Densities of states near the Fermi level of crystals of space group Ima2: calculated values

For 8 crystals of space group Ima2, the densities of states near the Fermi level were computed with r2SCAN in VASP, and the results appear in the table. The structures used here had first been relaxed with PBEsol. No calculation was needed for the mean atomic mass, which followed from each formula.

| crystal | DOS within 0.2 eV of the Fermi level (states/eV per atom) | mean atomic mass (u) |
|---|---|---|
| FeNiB | 0.5 | 41.8 |
| CoNiB | 0.7 | 42.8 |
| SiGeSn | 0.1 | 73.1 |
| SrTaP2Cl | 0.2 | 73.2 |
| CoPtB | 0.6 | 88.3 |
| FeGePb | 0.5 | 111.9 |
| ZrFePb | 0.7 | 118.1 |
| HfTaSi | 0.5 | 129.2 |

No clear link between the density of states near the Fermi level and the mean atomic mass emerged from these values. The mean density of states near the Fermi level was 0.6 states/eV per atom for the 3 crystals that contain boron and 0.4 states/eV per atom for the remainder.